Crystals of space group P4/mmm that contain oxygen and their density of states near the Fermi level and density

The table below lists density of states near the Fermi level and density for 10 crystals of space group P4/mmm that contain oxygen. All values were calculated with PBE in the unnamed plane-wave code.

| crystal | DOS within 0.2 eV of the Fermi level (states/eV per atom) | density (g/cm³) |
|---|---|---|
| BaCaNb2O6 | 0.256 | 5.653 |
| Sr2NbBiO6 | 0.133 | 6.108 |
| CdCuPb2O4 | 0.105 | 7.897 |
| Sr2TiNbO6 | 0.204 | 5.330 |
| CuHgPb2O4 | 0.106 | 8.938 |
| Ba2TaSbO6 | 0.105 | 7.196 |
| LaCuMo2O6 | 0.426 | 6.558 |
| SrNb2PbO6 | 0.326 | 7.088 |
| Ca2TaBiO6 | 0.098 | 6.175 |
| Sr2NbPbO6 | 0.086 | 6.248 |

For density, CuHgPb2O4 is at the top with 8.938 g/cm³. Sr2TiNbO6 is at the bottom with 5.330 g/cm³. Knowing the density of states near the Fermi level of a crystal here tells you little about its density.